The electron affinity and minimum direct gap in this table were calculated for 7 films with (100) faces with HSEsol. The calculations were run in the unnamed plane-wave code. Before these calculations, the structures were relaxed with HSE06.

| crystal | crystal structure | film | electron affinity (eV) | minimum direct gap (eV) |
|---|---|---|---|---|
| Zn4CdTe4Se(100) | Imm2 | 4.3 Å | 2.97 | 3.088 |
| MgSn2Pb2Se5(100) | Imm2 | 8.3 Å | 3.33 | 1.531 |
| MgZn2Hg2Te5(100) | I-4m2 | 4.5 Å | 3.35 | 2.257 |
| Mg2InCuS4(100) | I-42m | 11.2 Å | 3.49 | 2.468 |
| Zn4CdTeSe4(100) | Imm2 | 8.2 Å | 3.65 | 2.365 |
| ScHfTaO6(100) | P4_2nm | 7.2 Å | 3.77 | 5.116 |
| Zn2GeSnAs4(100) | I-4 | 8.6 Å | 4.71 | 0.931 |

Of all entries, Zn4CdTe4Se(100) has the smallest electron affinity at 2.97 eV, and Zn2GeSnAs4(100) the largest at 4.71 eV. In this table, the electron affinity and the minimum direct gap show no clear relation to each other. Averaged over the 3 crystals that contain selenium, the electron affinity is 3.32 eV, compared with 3.83 eV for the rest.